This table covers 17 crystals that contain calcium. Their density of states near the Fermi level, maximum atomic spin moment and degree of spin polarisation near the Fermi level were obtained from calculations with PBE in SIESTA. The calculations start from structures that had already been relaxed with PBEsol.

| crystal | DOS within 0.2 eV of the Fermi level (states/eV per atom) | max. spin moment of an atom (μB) | degree of spin polarisation (%) |
|---|---|---|---|
| CaLaCo2O6 (Fm-3m) | 0.86 | 1.588 | 82 |
| CaCoNiP2 (I-4m2) | 0.69 | 0.584 | 33 |
| BaCaCr2O6 (P4/mmm) | 0.67 | 1.832 | 97 |
| Ca2MnCuO6 (P4/mmm) | 0.65 | 1.964 | 53 |
| CaMn2P2 (P-3m1) | 0.62 | 1.828 | 18 |
| Ca2FeMoSi2 (P-4m2) | 0.62 | 2.318 | 31 |
| CaMnBi2 (P4/nmm) | 0.60 | 3.835 | 11 |
| Ca2MnFeSi2 (P-4m2) | 0.57 | 2.054 | 16 |
| Ca2MnCoO6 (P4/mmm) | 0.57 | 2.382 | 0 |
| CaCo2P2 (I4/mmm) | 0.54 | 0.524 | 28 |
| CaMn2Ge2 (I4/mmm) | 0.52 | 2.345 | 31 |
| CaHfFe2O6 (R32) | 0.46 | 2.587 | 76 |
| BaCaVO4 (I4mm) | 0.36 | 0.780 | 85 |
| SrCaVO4 (I4mm) | 0.31 | 0.767 | 83 |
| SrCaHfRuO6 (I-4) | 0.28 | 1.328 | 99 |
| CaVPbO4 (I4mm) | 0.27 | 0.849 | 83 |
| Ca2VMnO6 (P4/mmm) | 0.21 | 2.702 | 30 |

CaLaCo2O6 shows the highest density of states near the Fermi level in the table (0.86 states/eV per atom), while Ca2VMnO6 shows the lowest density of states near the Fermi level (0.21 states/eV per atom). In these crystals, the degree of spin polarisation near the Fermi level and the density of states near the Fermi level do not appear to be related in any clear way. A mean density of states near the Fermi level of 0.29 states/eV per atom applies to the 4 crystals that contain vanadium, while the rest average 0.59 states/eV per atom.